We compute the band gaps of 6 crystals with the antifluorite structure with HSE06, using Quantum ESPRESSO 7.5, and collect the results in the table below. We relax all crystal structures with PBEsol before these calculations. We obtain the mean atomic mass from the chemical formula, not from the calculations.

\begin{tabular}{lrr}
\hline
crystal & mean atomic mass (u) & band gap (eV) \\
\hline
Li2O & 9.96 & 6.60 \\
Li2S & 15.31 & 4.34 \\
Na2O & 20.66 & 3.35 \\
Mg2Si & 25.56 & 0.60 \\
Na2S & 26.01 & 3.49 \\
K2S & 36.75 & 3.34 \\
\hline
\end{tabular}

- Of all entries, Li2O shows the largest band gap, at 6.60 eV, while Mg2Si shows the smallest band gap, at 0.60 eV.
- The band gap and the mean atomic mass run in opposite directions: where the band gap is larger, the mean atomic mass is usually lower.
- Compared with Na2O, Na2S has a larger band gap (3.49 eV against 3.35 eV), yet a higher mean atomic mass (26.01 u against 20.66 u), contrary to the trend.
- Na2O and K2S have nearly the same band gap (3.35 eV and 3.34 eV) but clearly different mean atomic mass (20.66 u and 36.75 u).
- The series Li2S 4.34 eV, Na2S 3.49 eV, K2S 3.34 eV differs in one element only, taken down a group, and shows a band gap that falls throughout.